Here are 11 crystals that contain lead. For each I give the mean nearest-neighbour distance, effective hole mass, minimum direct gap and density as I calculated them at the WC level with GPAW 26.7.0.

| crystal | structure | mean nearest-neighbour distance (Å) | hole mass (mₑ) | minimum direct gap (eV) | density (g/cm³) |
|---|---|---|---|---|---|
| Ba2TiPbO6 | Fm-3m | 2.175 | 1.1 | 1.7 | 7.41 |
| HgPbTe2 | P6_3mc | 2.887 | 0.4 | 0.5 | 6.93 |
| CdPbSe2 | P-4m2 | 2.721 | 0.6 | 1.0 | 5.99 |
| SiPb6O8 | F-43m | 2.004 | 2.0 | 2.3 | 7.88 |
| Ti2SnPbO6 | P4mm | 1.968 | 0.5 | 2.1 | 6.64 |
| PbCl2 | rutile | 2.867 | 1.1 | 3.0 | 4.70 |
| NbRhPb | half-Heusler | 2.694 | 0.4 | 1.0 | 11.12 |
| Ti2GePbO6 | P4mm | 1.941 | 0.7 | 2.5 | 6.07 |
| MgPbTeSe | P3m1 | 2.762 | 0.4 | 1.3 | 5.32 |
| PbTiO3 | cubic perovskite | 2.124 | 0.4 | 1.6 | 8.33 |
| Si5PbC6 | P31m | 1.914 | 0.6 | 2.5 | 5.09 |

PbCl2 comes out on top in minimum direct gap at 3.0 eV, while HgPbTe2 sits at the bottom with 0.5 eV. There is a loose tendency for crystals with a larger effective hole mass to have a larger minimum direct gap too. One case that goes against this is Ba2TiPbO6 and Si5PbC6: Ba2TiPbO6 has the larger effective hole mass of the two (1.1 mₑ against 0.6 mₑ), yet its minimum direct gap of 1.7 eV is smaller than the 2.5 eV of Si5PbC6.